With revPBE in SIESTA 5.4.2, we calculate the volume per atom and Fermi velocity of 6 crystals of space group F-43m and list them below.

<table>
<tr><th>crystal</th><th>volume per atom (Å³)</th><th>mean Fermi velocity (×10⁵ m/s)</th></tr>
<tr><td>Zn2CdPb</td><td>22.88</td><td>9.6</td></tr>
<tr><td>AlNiCu2</td><td>12.40</td><td>7.8</td></tr>
<tr><td>LaMgAlAu</td><td>23.69</td><td>6.7</td></tr>
<tr><td>AlNiAgPt</td><td>14.88</td><td>5.6</td></tr>
<tr><td>AlCu2Ru</td><td>13.21</td><td>4.9</td></tr>
<tr><td>AlAgPtRu</td><td>15.50</td><td>3.3</td></tr>
</table>

LaMgAlAu has the largest volume per atom in the table, 23.69 Å³, and AlNiCu2 has the smallest volume per atom, 12.40 Å³. Knowing the volume per atom of a crystal in this table tells us little about its Fermi velocity.